## Distance to the site's neighbours and density of states near the Fermi level computed for point defects in crystals that contain titanium

The distance to the site's neighbours and density of states near the Fermi level given below for 12 point defects in crystals that contain titanium come from calculations with PBE in the unnamed code.

| crystal | crystal structure | defect | mean distance to neighbours (Å) | DOS within 0.4 eV of the Fermi level (states/eV per atom) |
|---|---|---|---|---|
| TiTa3C4 | Pmmm | Sc-doped, cell of 32 atoms | 2.264 | 0.30 |
| TiSi | Pnma | 25% V | 2.575 | 0.53 |
| TiWSi2 | P-6m2 | Mn-doped, cell of 36 atoms | 2.471 | 0.54 |
| Ti3CN2 | P-3m1 | 5.56% B | 2.160 | 0.35 |
| ZrTi2N3 | I4/mmm | Hf-doped, cell of 30 atoms | 2.225 | 0.41 |
| TiW7 | P2/m | Zr-doped, cell of 32 atoms | 2.800 | 0.50 |
| TiNb3N4 | Imm2 | 5% C | 2.212 | 0.42 |
| Ti | Cmmm | Hf-doped, +3% biaxial strain in the (10-10) plane, cell of 36 atoms | 3.049 | 1.21 |
| TiV3O8 | P2/m | 6.25% P | 1.643 | 0.46 |
| Y3Ti3Al2C2 | P4mm | Zn-doped, cell of 30 atoms | 3.156 | 0.66 |
| Ti2TaVSi4 | Pmm2 | Pb-doped, cell of 32 atoms | 2.965 | 0.61 |
| Hf3Ti2N5 | R-3m | 8.33% Zr | 2.276 | 0.36 |

Of all the crystals listed, Zn-doped Y3Ti3Al2C2 has the largest distance to the site's neighbours (3.156 Å) and TiV3O8 with 6.25% P the smallest (1.643 Å). On the whole, crystals with a larger distance to the site's neighbours also tend to have a higher density of states near the Fermi level, although the trend is not without exceptions. Sc-doped TiTa3C4 and TiV3O8 with 6.25% P go against this tendency: with a distance to the site's neighbours of 2.264 Å, Sc-doped TiTa3C4 exceeds TiV3O8 with 6.25% P (1.643 Å) in this respect, yet its density of states near the Fermi level, 0.30 states/eV per atom, is lower than that of TiV3O8 with 6.25% P, 0.46 states/eV per atom. Averaged over the 4 crystals that contain nitrogen, the distance to the site's neighbours is 2.218 Å, whereas the remaining crystals average 2.615 Å.